**Change in volume per atom and distance to the site's neighbours computed for a set of zinc-doped crystals**

The change in volume per atom and distance to the site's neighbours of 9 zinc-doped crystals were computed at the GFN1-xTB level with tblite. The table below collects the results.

| crystal | crystal structure | defect | change in volume (%) | mean distance to neighbours (Å) |
|---|---|---|---|---|
| Al2GaAsP2 | P3m1 | Zn-doped, cell of 24 atoms | 1.06 | 2.5312 |
| AlInP2 | I-4m2 | Zn-doped, cell of 32 atoms | 0.96 | 2.5629 |
| Al2AsP | Cm | Zn-doped, −3.6% biaxial strain in the (11-20) plane, cell of 36 atoms | 0.73 | 2.4954 |
| AlP | I-4m2 | Zn-doped, −2% biaxial strain in the (001) plane, cell of 32 atoms | 0.72 | 2.5170 |
| Al5In2P7 | R3m | Zn-doped, cell of 42 atoms | 0.72 | 2.6026 |
| GaP | R3m | Zn-doped, +1.6% biaxial strain in the (111) plane, cell of 32 atoms | 0.27 | 2.5052 |
| Al2Ga6As7P | P3m1 | Zn-doped, cell of 48 atoms | 0.00 | 2.5480 |
| GaAs | wurtzite | Zn-doped, cell of 48 atoms | −0.59 | 2.5561 |
| In6SbP5 | Pm | Zn-doped, cell of 24 atoms | −0.83 | 2.5188 |

No clear relation between distance to the site's neighbours and change in volume per atom was seen in this table. The largest change in volume per atom was found for Zn-doped Al2GaAsP2, at 1.06 %. The smallest change in volume per atom belonged to Zn-doped In6SbP5, at −0.83 %. The distance to the site's neighbours of Zn-doped AlP (2.5170 Å) was close to that of Zn-doped In6SbP5 (2.5188 Å). Their change in volume per atom, however, was clearly different, at 0.72 % and −0.83 %.